For 10 crystals of space group I-4m2, this entry gives band gap and effective hole mass as obtained from TASK calculations in VASP 6.6.1. The geometries used here come from an earlier relaxation with r2SCAN. Only the formula is needed for the mean atomic mass, which is therefore not a result of the calculations.

| crystal | band gap (eV) | mean atomic mass (u) | hole mass (mₑ) |
|---|---|---|---|
| GaIn2SbAs2 | 0.33 | 95.2 | 0.1 |
| AlGa4Sb5 | 1.00 | 91.5 | 0.1 |
| GaIn2As2P | 1.08 | 80.0 | 0.2 |
| Al3SbAs2 | 2.08 | 58.8 | 0.3 |
| In2BP3 | 0.84 | 55.6 | 0.2 |
| AlGa4P5 | 2.35 | 46.1 | 0.3 |
| Al3As2P | 2.40 | 43.6 | 0.3 |
| Ga2BP3 | 1.18 | 40.5 | 0.2 |
| NbGaO4 | 2.62 | 37.8 | 1.2 |
| NbAlO4 | 2.51 | 30.6 | 2.9 |

Between GaIn2SbAs2, at 0.33 eV, and NbGaO4, at 2.62 eV, lie all other band gaps of the table. The effective hole mass and the band gap mostly rise together in this table. Compared with AlGa4Sb5, In2BP3 has a larger effective hole mass, 0.2 mₑ against 0.1 mₑ. Even so, its band gap of 0.84 eV is smaller than that of AlGa4Sb5, 1.00 eV. Among the 3 crystals that contain indium, the band gap averages 0.75 eV. The remaining crystals average 2.02 eV.